Calculated minimum direct gaps for crystals that contain arsenic

Logged here are 8 crystals that contain arsenic with their minimum direct gaps, computed at the SCAN level using GPAW. Before these calculations, all structures were relaxed with PBE. The mean atomic mass is not a calculated result. It follows directly from the formula.

| crystal | structure | minimum direct gap (eV) | mean atomic mass (u) |
|---|---|---|---|
| NaAsF6 | R-3 | 5.9 | 26 |
| RbAsF6 | R-3 | 6.0 | 34 |
| Al2AsP | R3m | 2.6 | 40 |
| Al3As2P | P3m1 | 2.5 | 44 |
| LiAsF6 | R-3 | 5.7 | 24 |
| KAsF6 | R-3 | 6.0 | 29 |
| Al2SbAs | P-4m2 | 1.4 | 63 |
| Al2Ga3AsP4 | Imm2 | 1.7 | 46 |

Taking only the 4 crystals that contain fluorine gives a mean minimum direct gap of 5.9 eV. The rest of the table gives 2.0 eV. There is a general tendency in the table for a larger minimum direct gap to go with a lower mean atomic mass, although it does not hold for every pair. It does not hold for RbAsF6 against LiAsF6: minimum direct gap 6.0 eV against 5.7 eV, but mean atomic mass 34 u against 24 u, so the mean atomic mass of RbAsF6 is higher.